Below are 12 crystals of two elements. The columns give their minimum direct gaps. These values come from LDA (VWN) calculations in FLEUR. The geometry of each crystal was first relaxed with r2SCAN. The column for mean atomic mass needs no calculation. It follows directly from the formula.

| crystal | mean atomic mass (u) | minimum direct gap (eV) |
|---|---|---|
| ZnTe (zinc blende) | 96 | 0.99 |
| MgTe (wurtzite) | 76 | 2.22 |
| HfO2 (fluorite) | 70 | 3.61 |
| CdCl2 (Pnnm) | 61 | 2.40 |
| YCl3 (P6_3/m) | 49 | 3.80 |
| Cu2O (Pn-3m) | 48 | 0.54 |
| BAs (R-3m) | 43 | 1.91 |
| Nb2O5 (I4/mmm) | 38 | 0.97 |
| Nb2O5 (P2/m) | 38 | 2.42 |
| Si7Ge (P-43m) | 34 | 0.30 |
| BP (R-3m) | 21 | 2.37 |
| SiO2 (rutile) | 20 | 5.52 |

SiO2 has the largest minimum direct gap in the table, at 5.52 eV. Si7Ge has the smallest, at 0.30 eV. In this table, the mean atomic mass and the minimum direct gap show no clear relation.